Below are change in volume per atom and maximum gap near the Fermi level for 20 silicon-doped crystals. These are calculated values, obtained with PBEsol in the unnamed code.

| crystal | crystal structure | defect | change in volume (%) | max. gap near the Fermi level (eV) |
|---|---|---|---|---|
| SnS2 | Fd-3m | Si-doped, cell of 24 atoms | -3.023 | 0.842 |
| Ba2In2O5 | Ima2 | Si-doped, cell of 36 atoms | -2.876 | 0.687 |
| ZnTe | wurtzite | Si-doped, cell of 36 atoms | -1.711 | 1.158 |
| Sc2Ge2O7 | C2/m | Si-doped, cell of 33 atoms | -1.685 | 4.425 |
| CdTe | wurtzite | Si-doped, cell of 36 atoms | -1.594 | 0.544 |
| ZnGeO3 | Pnma | Si-doped, cell of 40 atoms | -1.395 | 2.104 |
| RbKAs2F12 | P-1 | Si-doped, cell of 32 atoms | -0.739 | 5.194 |
| CdGeP2 | I-42d | Si-doped, cell of 40 atoms | -0.548 | 0.912 |
| GeS2 | I-42d | Si-doped, cell of 48 atoms | -0.468 | 2.348 |
| InGaZnO4 | R3m | Si-doped, cell of 28 atoms | -0.355 | 1.205 |
| Ga5As4P | Cm | Si-doped, cell of 50 atoms | -0.174 | 0.703 |
| GaInS3 | R3c | Si-doped, cell of 40 atoms | -0.108 | 0.261 |
| GaAs | Cmc2_1 | Si-doped, +1% biaxial strain in the (10-10) plane, cell of 32 atoms | -0.076 | 0.209 |
| MgGa2GeN4 | I-4 | Si-doped, cell of 40 atoms | -0.065 | 1.968 |
| AlN | wurtzite | Si-doped, cell of 48 atoms | 0.136 | 4.049 |
| Na3InP2O8 | C2/m | Si-doped, cell of 56 atoms | 0.676 | 3.345 |
| Al3Ga2Sb5 | C2 | Si-doped, cell of 30 atoms | 0.908 | 0.704 |
| PbTiO3 | P4mm | Si-doped, cell of 40 atoms | 2.229 | 1.215 |
| SrN6 | Fddd | Si-doped, cell of 42 atoms | 2.418 | 1.323 |
| Li4HN | I4_1/a | Si-doped, cell of 60 atoms | 5.416 | 0.928 |

Of all crystals listed, Si-doped Li4HN has the largest change in volume per atom (5.416 %) and Si-doped SnS2 the smallest (-3.023 %). Knowing the maximum gap near the Fermi level of a crystal here says little about its change in volume per atom. Of the crystals listed, 4 contain nitrogen. Their mean change in volume per atom is 1.976 %, against -0.684 % for the others. The maximum gap near the Fermi level is 0.912 eV for Si-doped CdGeP2 and 0.928 eV for Si-doped Li4HN, almost equal. The change in volume per atom, however, is -0.548 % and 5.416 %.